## Maximum gap near the Fermi level and defect formation energy of point defects in crystals that contain bismuth

The maximum gap near the Fermi level and defect formation energy in this table came from LDA calculations run in CP2K 2026.2, one for each of the 14 point defects in crystals that contain bismuth.

<table>
<tr><th>crystal</th><th>crystal structure</th><th>defect</th><th>max. gap near the Fermi level (eV)</th><th>defect formation energy (eV)</th></tr>
<tr><td>SnBi4Te7</td><td>P-3m1</td><td>Bi-on-Te antisite (site 1 of 4), cell of 36 atoms</td><td>0.209</td><td>1.110</td></tr>
<tr><td>BiSb3Te4Se2</td><td>Cm</td><td>Te vacancy (site 1 of 4), cell of 29 atoms</td><td>0.214</td><td>1.453</td></tr>
<tr><td>BiSb3Te5Se</td><td>R3m</td><td>Sb interstitial, cell of 31 atoms</td><td>0.227</td><td>2.323</td></tr>
<tr><td>BiSbTe2Se</td><td>R3m</td><td>Te vacancy (site 2 of 4), cell of 29 atoms</td><td>0.272</td><td>1.610</td></tr>
<tr><td>Bi4Se3</td><td>R-3m</td><td>Bi vacancy (next to 6 Se), cell of 27 atoms</td><td>0.273</td><td>1.232</td></tr>
<tr><td>BiSb3Te6</td><td>R3m</td><td>Te vacancy (site 6 of 6), cell of 29 atoms</td><td>0.279</td><td>1.827</td></tr>
<tr><td>BiSb3Se6</td><td>–</td><td>Se vacancy (site 1 of 6), sheet, cell of 19 atoms</td><td>0.345</td><td>1.392</td></tr>
<tr><td>AgBiS2</td><td>R-3m</td><td>Ag vacancy, cell of 27 atoms</td><td>0.404</td><td>0.178</td></tr>
<tr><td>Bi3SbTe6</td><td>–</td><td>Te vacancy (site 1 of 6), sheet, cell of 19 atoms</td><td>0.478</td><td>1.350</td></tr>
<tr><td>CuBiSCl2</td><td>Cmcm</td><td>S interstitial, cell of 31 atoms</td><td>0.667</td><td>1.034</td></tr>
<tr><td>BiSbSe3</td><td>–</td><td>Sb vacancy, sheet, cell of 34 atoms</td><td>0.814</td><td>2.501</td></tr>
<tr><td>BiSCl</td><td>Pnma</td><td>Cl vacancy, cell of 23 atoms</td><td>1.117</td><td>2.753</td></tr>
<tr><td>BiBrO</td><td>P4/nmm</td><td>O interstitial, cell of 25 atoms</td><td>1.923</td><td>0.783</td></tr>
<tr><td>Bi2I5Br</td><td>Cm</td><td>Br-on-I antisite (site 1 of 3), cell of 24 atoms</td><td>1.978</td><td>-0.272</td></tr>
</table>

- Here defect formation energy did not follow maximum gap near the Fermi level in either direction in any clear way.
- We grouped together the 7 crystals that contain antimony. Their defect formation energy averaged 1.779 eV, while the other crystals averaged 0.974 eV.
- For defect formation energy, the range ran from -0.272 eV for the Br-on-I antisite in Bi2I5Br up to 2.753 eV for the Cl vacancy in BiSCl.